Listed below are 7 crystals with the hcp structure together with their lattice parameter a and elastic constant C11. These values were obtained from EAM calculations in LAMMPS 22 Jul 2025.

```
crystal,a (Å),C11 (GPa)
Zr,3.23,131.2
Ru,2.70,681.6
Ni,2.48,301.1
Ag,2.90,152.6
Pt,2.77,390.1
Cu,2.56,221.4
Au,2.88,211.9
```

As a rule, though not without exceptions, the crystals with the higher elastic constant C11 are those with the smaller lattice parameter a. The tendency is not followed by Ru and Ni. Here Ru has the higher elastic constant C11, 681.6 GPa compared with 301.1 GPa, while its lattice parameter a of 2.70 Å is larger than the value of 2.48 Å for Ni. The elastic constant C11 ranges from 131.2 GPa for Zr to 681.6 GPa for Ru.